**Surface energy and mean nearest-neighbour distance of films with (11-20) faces that contain silicon**

Calculated with PET-OMAD-S in UPET 0.3.1: surface energy and mean nearest-neighbour distance for 8 films with (11-20) faces that contain silicon.

| crystal | crystal structure | film | surface energy (J/m²) | mean nearest-neighbour distance (Å) |
|---|---|---|---|---|
| V2SiC(11-20) | R-3m | 8.6 Å | 2.745 | 2.11 |
| SiGe2C(11-20) | P3m1 | 5.4 Å | 0.937 | 2.05 |
| Si2Ge5C(11-20) | P3m1 | 9.4 Å | 0.868 | 2.21 |
| SrAl2Si2(11-20) | P-3m1 | 4.2 Å | 0.873 | 2.58 |
| SiGe2Pb(11-20) | R3m | 8.3 Å | 0.710 | 2.48 |
| SiC7(11-20) | P3m1 | 4.0 Å | 2.450 | 1.48 |
| Ga2CuSiN4(11-20) | P-6m2 | 6.4 Å | 1.832 | 1.83 |
| GaSiO3(11-20) | P-31m | 9.4 Å | 1.178 | 1.77 |

V2SiC(11-20) has the highest surface energy at 2.745 J/m². SiGe2Pb(11-20) has the lowest surface energy at 0.710 J/m². A larger mean nearest-neighbour distance generally goes with a lower surface energy here, though not in every case. Compare V2SiC(11-20) and GaSiO3(11-20). V2SiC(11-20) has a larger mean nearest-neighbour distance (2.11 Å vs 1.77 Å), but its surface energy is higher: 2.745 J/m² vs 1.178 J/m². The 3 crystals that contain germanium have a mean surface energy of 0.838 J/m², the rest 1.816 J/m².